Films that contain magnesium: surface energy, electron affinity and minimum direct gap

The table lists 17 films that contain magnesium together with their surface energy, electron affinity and minimum direct gap, calculated with PBE in VASP.

| crystal | crystal structure | film | surface energy (J/m²) | electron affinity (eV) | minimum direct gap (eV) |
|---|---|---|---|---|---|
| Mg3ZnO4(100) | I4/mmm | 6.4 Å | 0.81 | 2.59 | 2.82 |
| MgO(001) | rock salt | 12.7 Å | 0.90 | 1.63 | 3.60 |
| Mg2ZnTe2S(11-20) | P3m1 | 6.5 Å | 0.21 | 3.60 | 2.09 |
| MgHgTeSe(11-20) | R3m | 11.2 Å | 0.20 | 4.19 | 1.12 |
| MgHg2SeS2(11-20) | P3m1 | 6.4 Å | 0.28 | 4.44 | 1.32 |
| ScAlMgO4(11-20) | R3m | 4.9 Å | 1.32 | 2.13 | 3.31 |
| MgCd2O3(11-20) | P3m1 | 7.0 Å | 0.75 | 4.48 | 1.16 |
| MgZn2Te3(11-20) | P3m1 | 4.4 Å | 0.20 | 3.10 | 2.49 |
| Mg4TeSe3(11-20) | R3m | 4.3 Å | 0.32 | 3.25 | 3.01 |
| MgCdSe2(10-10) | P6_3mc | 7.5 Å | 0.38 | 4.39 | 1.42 |
| MgZn3O4(11-20) | P3m1 | 4.9 Å | 1.03 | 3.98 | 1.86 |
| MgSiO3(100) | C2/m | 10.4 Å | 0.92 | 3.46 | 3.08 |
| Mg4ZnS5(100) | C2/m | 15.9 Å | 1.08 | 3.71 | 1.29 |
| MgZn3Se2S2(11-20) | P3m1 | 4.0 Å | 0.26 | 3.27 | 2.86 |
| MgScGaO4(11-20) | R3m | 6.7 Å | 1.08 | 2.77 | 3.09 |
| MgH2(001) | rutile | 15.0 Å | 0.70 | 2.05 | 4.03 |
| CaMgS2(10-10) | R-3m | 5.6 Å | 0.78 | 2.55 | 2.09 |

The largest minimum direct gap in the table belongs to MgH2(001), with 4.03 eV, and the smallest to MgHgTeSe(11-20), with 1.12 eV. Crystals with a larger electron affinity tend to have a smaller minimum direct gap. The tendency does not hold for MgSiO3(100) and CaMgS2(10-10). With an electron affinity of 3.46 eV, MgSiO3(100) exceeds CaMgS2(10-10) (2.55 eV), but the minimum direct gap of MgSiO3(100), 3.08 eV, is larger than that of CaMgS2(10-10), 2.09 eV.